# Surface energy, band gap, mean nearest-neighbour distance and work function for films that contain caesium

This table holds calculated surface energy, band gap, mean nearest-neighbour distance and work function for 8 films that contain caesium. The method is PBEsol, and the program is GPAW.

| crystal | crystal structure | film | surface energy (J/m²) | band gap (eV) | mean nearest-neighbour distance (Å) | work function (eV) |
|---|---|---|---|---|---|---|
| CsO2(001) | I4/mmm | 7.1 Å | 0.11 | 0.000 | 1.821 | 3.99 |
| Cs2Rb(010) | Fmmm | 11.3 Å | 0.08 | 0.000 | 5.042 | 2.11 |
| CsSi(001) | Cmcm | 5.8 Å | 0.38 | 0.000 | 2.902 | 2.57 |
| Cs2GeI6(111) | Fm-3m | 6.5 Å | 0.07 | 0.000 | 3.018 | 5.55 |
| CsMnP(100) | P4/nmm | 5.7 Å | 0.60 | 0.000 | 2.624 | 2.18 |
| CsLaCdN2(100) | Cmc2_1 | 5.6 Å | 0.78 | 0.000 | 2.373 | 2.19 |
| CsTaTe3(10-10) | P6_3/mmc | 6.9 Å | 0.11 | 0.000 | 2.979 | 3.79 |
| CsCoCuS2(100) | I-4m2 | 3.8 Å | 0.39 | 0.000 | 2.388 | 4.04 |

Mean nearest-neighbour distance ranges from 1.821 Å for CsO2(001) to 5.042 Å for Cs2Rb(010). Crystals with a higher surface energy mostly have a smaller mean nearest-neighbour distance. Compare CsMnP(100) with CsO2(001). With 0.60 J/m², CsMnP(100) has the higher surface energy (against 0.11 J/m²), yet its mean nearest-neighbour distance of 2.624 Å is larger than the 1.821 Å of CsO2(001).